# Mean nearest-neighbour distance and surface energy of films with (110) faces that contain copper

This file holds mean nearest-neighbour distance and surface energy for 8 films with (110) faces that contain copper. The values come from PET-OMat-S calculations run in UPET 0.3.1.

```
crystal       crystal structure    film  mean nearest-neighbour distance (Å)  surface energy (J/m²)
InCuTe2(110)              I-42d   4.5 Å                                2.608                  0.260
MgCuSb(110)        half-Heusler  10.9 Å                                2.638                  0.741
YCu(110)              CsCl type  12.1 Å                                2.879                  0.911
AlCoCu(110)                I4mm   4.0 Å                                2.407                  1.634
NiCu5(110)                 C2/m   9.8 Å                                2.483                  1.804
CoCu2(110)                 C2/m   9.4 Å                                2.423                  1.969
CoNiCu(110)                I4mm   3.5 Å                                2.380                  2.131
NiCu(110)                  C2/m   4.8 Å                                2.396                  2.228
```

Sorting by mean nearest-neighbour distance roughly reverses the order by surface energy. Crystals with a larger mean nearest-neighbour distance mostly have a lower surface energy. YCu(110) is an exception. Its mean nearest-neighbour distance is larger than that of InCuTe2(110) (2.879 Å against 2.608 Å). Yet its surface energy is higher: 0.911 J/m² against 0.260 J/m². The largest mean nearest-neighbour distance belongs to YCu(110) (2.879 Å). The smallest mean nearest-neighbour distance belongs to CoNiCu(110) (2.380 Å).